# Worked example: maximum atomic spin moment and formation energy of crystals that contain vanadium

In the table that follows, each of 12 crystals that contain vanadium is listed with its maximum atomic spin moment and formation energy, as calculated in VASP 6.6.1 with PBE.

\begin{tabular}{lrr}
\hline
crystal & max. spin moment of an atom (μB) & formation energy (eV/atom) \\
\hline
Ti2NbVO8 (Immm) & 1.55 & -2.78 \\
V3MnP2C (P-62m) & 1.75 & -0.67 \\
V4CoNiPt2 (Pm) & 0.91 & -0.28 \\
V2CrB (Pnma) & 0.00 & -0.27 \\
LaV12B6 (R-3m) & 0.00 & -0.25 \\
Ta11V2Fe6Co7 (R-3m) & 1.45 & -0.18 \\
V9Al4Ga8 (C2/m) & 0.00 & -0.17 \\
V3Ni2Ge (Fd-3m) & 0.90 & -0.14 \\
V3Cr2C (P4\_132) & 0.00 & -0.09 \\
NbVZn4 (P6\_3/mmc) & 1.09 & -0.04 \\
VCdNi (Amm2) & 2.02 & 0.31 \\
VWSb2 (P-3m1) & 1.61 & 0.33 \\
\hline
\end{tabular}

In this set of crystals, knowing the formation energy tells us little about the maximum atomic spin moment.